Band gap and formation energy across crystals of space group P3m1 that contain sulfur

We ran PBEsol calculations in Quantum ESPRESSO on 10 crystals of space group P3m1 that contain sulfur, and the table shows the resulting band gap and formation energy. Unlike the other columns, the mean atomic mass comes straight from the formula rather than from the calculations.

\begin{tabular}{lrrr}
\hline
crystal & mean atomic mass (u) & band gap (eV) & formation energy (eV/atom) \\
\hline
Cd6Se5S & 91.8 & 0.520 & -0.56 \\
Mg8SeS7 & 31.1 & 2.674 & -1.40 \\
BaHfS3 & 82.4 & 1.453 & -1.65 \\
Cd6TeSeS4 & 84.1 & 0.000 & -0.55 \\
In2CS & 68.4 & 0.000 & 0.25 \\
Cd3HgTe2SeS & 113.0 & 0.000 & -0.37 \\
Cd4HgS5 & 81.1 & 0.353 & -0.54 \\
Ge2SnSe2S & 75.7 & 0.190 & -0.31 \\
Zn6HgPbS8 & 66.0 & 0.000 & -0.64 \\
Zn8SeS7 & 51.7 & 1.562 & -0.80 \\
\hline
\end{tabular}

If we separate out the 3 crystals that contain mercury, their mean band gap is 0.118 eV, against 0.914 eV for the remainder of the table. There is a general tendency for the band gap to be smaller in crystals whose formation energy is higher, with some exceptions. Cd4HgS5 and Zn6HgPbS8 break the pattern: Cd4HgS5 has the higher formation energy of the two (-0.54 eV/atom versus -0.64 eV/atom), and still its band gap (0.353 eV) is larger than that of Zn6HgPbS8 (0.000 eV).

Measured band gaps are usually larger than those calculated with PBEsol.